## Crystals that contain rubidium compared by band gap, density and shortest interatomic distance

Using PBEsol in the unnamed plane-wave code, we computed the band gap, density and shortest interatomic distance of 7 crystals that contain rubidium. The table summarizes what came out. The mean atomic mass follows from the formula, so it does not depend on the method used.

\begin{tabular}{lrrrrr}
\hline
crystal & structure & mean atomic mass (u) & band gap (eV) & density (g/cm³) & shortest distance (Å) \\
\hline
RbAu5 & P6/mmm & 178.39 & 0.00 & 13.91 & 2.77 \\
Rb3As & P6/mmm & 82.83 & 0.00 & 2.45 & 3.38 \\
RbHgF3 & cubic perovskite & 68.61 & 0.44 & 6.11 & 2.27 \\
Rb2TlRhF6 & Fm-3m & 59.22 & 1.89 & 5.30 & 1.98 \\
Rb2Te & antifluorite & 99.51 & 1.90 & 3.31 & 3.65 \\
RbOH & P2\_1/m & 34.16 & 3.20 & 3.45 & 0.97 \\
Rb3YF6 & Fm-3m & 45.93 & 5.83 & 3.52 & 2.15 \\
\hline
\end{tabular}

Sorting by band gap and by mean atomic mass gives broadly opposite orders, since crystals with a larger band gap tend to have a lower mean atomic mass. Rb2Te and RbHgF3 go against this tendency. The band gap of Rb2Te (1.90 eV) is larger than that of RbHgF3 (0.44 eV), yet its mean atomic mass (99.51 u) is higher than the mean atomic mass of RbHgF3 (68.61 u).